## A table of crystals that contain oxygen with their Debye temperature and bulk modulus

Each row is one of 14 crystals that contain oxygen. The Debye temperature and bulk modulus come from calculations with MACE-MPA-0. The program was MACE.

| crystal | structure | elastic Debye temperature (K) | bulk modulus (GPa) |
|---|---|---|---|
| Ca2SeSO6 | Pmn2_1 | 393.8 | 63.1 |
| YNbCd2O6 | Cc | 200.1 | 64.0 |
| SrNbAsO6 | P312 | 407.0 | 93.1 |
| ZnAg2SnO4 | C2/m | 310.9 | 105.7 |
| AgGeBO4 | I-4 | 390.3 | 109.1 |
| Ba2LaNbCu2O8 | P4/mmm | 417.9 | 117.7 |
| CuSnO3 | Pca2_1 | 436.4 | 131.2 |
| NaLaSn2O6 | Pmm2 | 478.2 | 144.9 |
| Sr2OsGeO6 | Fm-3m | 472.2 | 157.8 |
| Mg3ZnSi2O8 | R-3m | 778.6 | 164.6 |
| NbPbO3 | cubic perovskite | 330.9 | 175.7 |
| TiSiSn2O8 | Cmm2 | 666.1 | 199.8 |
| TiRuO4 | I4_1md | 562.6 | 218.7 |
| HfO2 | Pa-3 | 474.2 | 237.6 |

Compare the bulk modulus with the Debye temperature. In most cases the crystal whose bulk modulus is higher also has the higher Debye temperature. NbPbO3 is an exception. Its bulk modulus is higher than that of Ba2LaNbCu2O8 (175.7 GPa against 117.7 GPa). Yet its Debye temperature is lower: 330.9 K against 417.9 K. The bulk modulus ranges from 63.1 GPa for Ca2SeSO6 to 237.6 GPa for HfO2.